**Overview of band gaps for crystals that contain aluminium**

I've put the band gaps of 19 crystals that contain aluminium into the table below. The figures come from r2SCANh calculations run in VASP 6.6.1. The structures had already been relaxed with PBE before any of these calculations. I worked out the mean atomic mass from each formula, so it isn't a product of the calculations.

```
crystal     structure  band gap (eV)  mean atomic mass (u)
InAlSb2         P-4m2          1.218                  96.3
AlGaIn2As4         Pm          0.829                  78.3
AlIn3SbP3        Amm2          1.021                  73.3
Al3Sb2As         Imm2          1.895                  66.6
La2AlBiO6         R-3          2.933                  61.0
Al2GaAs3         P3m1          1.909                  58.1
AlIn3N4          Cmmm          1.374                  53.4
AlIn3O6            R3          2.982                  46.7
Al4SbAsP2          Cm          1.562                  45.8
TaAlO4          P-4m2          4.235                  45.3
AlGaIn2O6          R3          3.412                  42.2
Al3BiO6            R3          3.821                  38.6
YScAlN3          P3m1          1.401                  33.8
GaAlN2             Cm          3.997                  31.2
Sc2AlGaO6          R3          5.899                  28.3
Sc3AlN4          Cmmm          1.339                  27.2
MgZrAl2O6         R32          5.151                  26.5
AlF3             R-3c          9.548                  21.0
MgAl2O4        spinel          6.795                  20.3
```

Of all the crystals here, AlF3 has the largest band gap (9.548 eV) and AlGaIn2As4 the smallest (0.829 eV). On the whole, crystals with a higher mean atomic mass have a smaller band gap, though not without exceptions. The trend breaks down for AlIn3O6 and Sc3AlN4. Although AlIn3O6 has the higher mean atomic mass of the two (46.7 u and 27.2 u), its band gap is larger than that of Sc3AlN4 (2.982 eV and 1.339 eV).